The density of states near the Fermi level and work function of 9 films that contain carbon were calculated with VASP 6.6.1 at the PBE+rVV10L level and are collected in the table. All structures were relaxed with PBEsol before these calculations.

| crystal | crystal structure | film | DOS within 0.2 eV of the Fermi level (states/eV per atom) | work function (eV) |
|---|---|---|---|---|
| Si2GeC(11-20) | R3m | 10.0 Å | 0.316 | 4.5 |
| LaC2(001) | I4/mmm | 13.1 Å | 0.339 | 4.1 |
| WSiC2(11-20) | R3m | 9.3 Å | 0.402 | 4.7 |
| SiC(10-10) | NiAs type | 9.9 Å | 0.414 | 6.1 |
| ZrC(110) | – | 8 Å, Zr at the surface | 0.467 | 3.6 |
| Zr3Hf2C5(110) | – | 8 Å, Hf at the surface | 0.486 | 3.8 |
| Nb2CS(11-20) | P6_3/mmc | 8.2 Å | 0.541 | 4.1 |
| Ti3MoCN(010) | Imm2 | 6.3 Å | 0.644 | 3.6 |
| Ti2C(11-20) | R-3m | 7.6 Å | 1.037 | 3.2 |

On the whole, the density of states near the Fermi level is lower where the work function is larger. Compare SiC(10-10) and Si2GeC(11-20): 6.1 eV against 4.5 eV for the work function, but 0.414 states/eV per atom against 0.316 states/eV per atom for the density of states near the Fermi level, so the density of states near the Fermi level of SiC(10-10) is higher despite its larger work function.

Nb2CS(11-20) and ZrC(110) are a further exception: Nb2CS(11-20) has the larger work function (4.1 eV against 3.6 eV), yet its density of states near the Fermi level is higher (0.541 states/eV per atom against 0.467 states/eV per atom). Averaged over the 3 crystals that contain silicon, the work function is 5.1 eV. For the others it is 3.7 eV. The work function ranges from 3.2 eV for Ti2C(11-20) to 6.1 eV for SiC(10-10).